# Computed transverse speed of sound, Young's modulus and Poisson's ratio of crystals that contain cobalt

For 21 crystals that contain cobalt, transverse speed of sound, Young's modulus and Poisson's ratio were computed with PET-OMat-S, using UPET, and are collected below. Unlike the other columns, the mean atomic mass was not obtained from the calculations. It follows from the formula.

```
crystal     structure  transverse speed of sound (km/s)  Young's modulus (GPa)  Poisson's ratio  mean atomic mass (u)
CoNi2AuSn4       P2/m                               2.0                     98             0.34                   106
Al8CoNi3        Pm-3m                               3.1                    106             0.34                    38
Cd3CoO4         Pm-3m                               2.5                    121             0.35                    58
MnFeCoPd         P4mm                               2.4                    139             0.35                    69
Fe2CoCu        I4/mmm                               2.6                    156             0.33                    59
GdCo2Ni3         Cmmm                               2.6                    162             0.30                    75
Fe9CoPt2       P4/mmm                               2.4                    163             0.34                    79
CoCuBC           Amm2                               2.9                    163             0.37                    36
TiCoN2           P3m1                               3.3                    165             0.38                    34
TiCo3C          Pm-3m                               3.0                    180             0.36                    47
CoNiPd2          Cmmm                               2.7                    194             0.29                    83
Co4NiCu2Ru       P2/m                               2.9                    202             0.31                    65
HfCoNiSi2        Cmme                               3.0                    210             0.30                    70
FeCo4Ni3         P3m1                               3.1                    214             0.28                    58
FeCoNiPd         Pmmm                               3.0                    215             0.30                    70
Co7Ni            Pmm2                               3.2                    237             0.25                    59
FeCo4Ni3        P-4m2                               3.2                    237             0.28                    58
Co2NiIr          P3m1                               2.9                    266             0.29                    92
Al2CoNiO6          R3                               4.7                    277             0.27                    27
Fe3CoB2          Fmm2                               4.0                    316             0.28                    41
NbCo4Ir2W        Amm2                               3.1                    355             0.27                   112
```

Sorting by Poisson's ratio roughly reverses the order by Young's modulus, with a higher Poisson's ratio usually meaning a lower Young's modulus. Compared with CoNi2AuSn4, TiCoN2 has a higher Poisson's ratio, 0.38 against 0.34, and nevertheless a higher Young's modulus, 165 GPa against 98 GPa.

A further pair goes against the trend as well. Compared with Al8CoNi3, CoCuBC has the higher Poisson's ratio, 0.37 against 0.34, but its Young's modulus, at 163 GPa, is higher than the 106 GPa of Al8CoNi3. Range of Young's modulus: from 98 GPa for CoNi2AuSn4 up to 355 GPa for NbCo4Ir2W.